Crystals of space group P3m1 that contain nitrogen: elastic constant C13, elastic constant C33 and elastic constant C44

Here we compare 6 crystals of space group P3m1 that contain nitrogen by their elastic constant C13, elastic constant C33 and elastic constant C44. Every value comes from an r2SCAN+D3(BJ) calculation in the unnamed plane-wave code.

```
crystal  C13 (GPa)  C33 (GPa)  C44 (GPa)
MgGeN2          70      298.5       60.2
YScAlN3         97      457.2      132.3
YScInN3         97      364.8       98.7
YScGaN3        100      403.7       90.0
ScInN2         112      161.1       53.8
ScGaN2         124      208.2       58.1
```

Where the elastic constant C44 is higher, the elastic constant C33 tends to be higher too. Compare YScInN3 with YScGaN3. The elastic constant C44 is higher for YScInN3, 98.7 GPa against 90.0 GPa, and still the elastic constant C33 of YScInN3 is lower: 364.8 GPa against 403.7 GPa. Here the elastic constant C44 follows no simple path down the group: YScAlN3 132.3 GPa, YScGaN3 90.0 GPa, YScInN3 98.7 GPa. Whether every one of these crystals can be made is a question such calculations leave open. Some exist only on paper.